**Calculated density of states near the Fermi level and Fermi velocity of crystals of two elements**

For 7 crystals of two elements, the density of states near the Fermi level and Fermi velocity listed here come from calculations with WC, carried out in GPAW 26.7.0. Before these calculations, the crystal structures had been relaxed with a different method, r2SCAN. Unlike the other columns, the mean atomic mass needs no calculation of this kind, since it comes straight from the formula.

<table>
<tr><th>crystal</th><th>structure</th><th>mean atomic mass (u)</th><th>DOS within 0.2 eV of the Fermi level (states/eV per atom)</th><th>mean Fermi velocity (×10⁵ m/s)</th></tr>
<tr><td>TiMo</td><td>C2/m</td><td>71.9</td><td>1.192</td><td>3.4</td></tr>
<tr><td>FeSi2</td><td>fluorite</td><td>37.3</td><td>0.864</td><td>4.2</td></tr>
<tr><td>TiSi</td><td>Cmmm</td><td>38.0</td><td>0.587</td><td>4.4</td></tr>
<tr><td>CuRh</td><td>Cmmm</td><td>83.2</td><td>1.260</td><td>3.5</td></tr>
<tr><td>InAs</td><td>rock salt</td><td>94.9</td><td>0.589</td><td>8.2</td></tr>
<tr><td>AuRh3</td><td>Cmmm</td><td>126.4</td><td>1.716</td><td>3.1</td></tr>
<tr><td>TiH2</td><td>fluorite</td><td>16.6</td><td>0.579</td><td>1.9</td></tr>
</table>

There is a general trend linking the two properties. Crystals whose mean atomic mass is higher mostly have a density of states near the Fermi level that is higher too. The comparison between InAs and TiMo breaks the pattern. The mean atomic mass is 94.9 u for InAs and 71.9 u for TiMo, but the density of states near the Fermi level of InAs, 0.589 states/eV per atom, is lower than the 1.192 states/eV per atom found for TiMo.